Crystals with the rock-salt structure: volume per atom and density

We calculated the volume per atom and density of 11 crystals with the rock-salt structure with PBE+rVV10L, using VASP, and collected the results in the table. Mean atomic masses were taken from the formulas, not from the calculations.

| crystal | mean atomic mass (u) | volume per atom (Å³) | density (g/cm³) |
|---|---|---|---|
| SrTe | 108 | 37.24 | 4.799 |
| ScN | 29 | 11.44 | 4.280 |
| HfC | 95 | 12.47 | 12.680 |
| InP | 73 | 20.93 | 5.784 |
| BaTe | 132 | 43.55 | 5.050 |
| ZrC | 52 | 12.98 | 6.602 |
| CdO | 64 | 13.47 | 7.915 |
| CdTe | 120 | 28.19 | 7.068 |
| SnSb | 120 | 29.13 | 6.855 |
| CaTe | 84 | 32.07 | 4.341 |
| PbTe | 167 | 34.55 | 8.046 |

There is a clear tendency in the table. Crystals whose volume per atom is larger usually have a mean atomic mass that is higher. HfC and InP break the rule: InP has a larger volume per atom (20.93 Å³ against 12.47 Å³) and still a lower mean atomic mass (73 u against 95 u). The same happens with CaTe and CdTe: the volume per atom of CaTe is larger (32.07 Å³ against 28.19 Å³), but its mean atomic mass of 84 u is lower than the 120 u of CdTe. The largest volume per atom in the table belongs to BaTe (43.55 Å³), the smallest to ScN (11.44 Å³).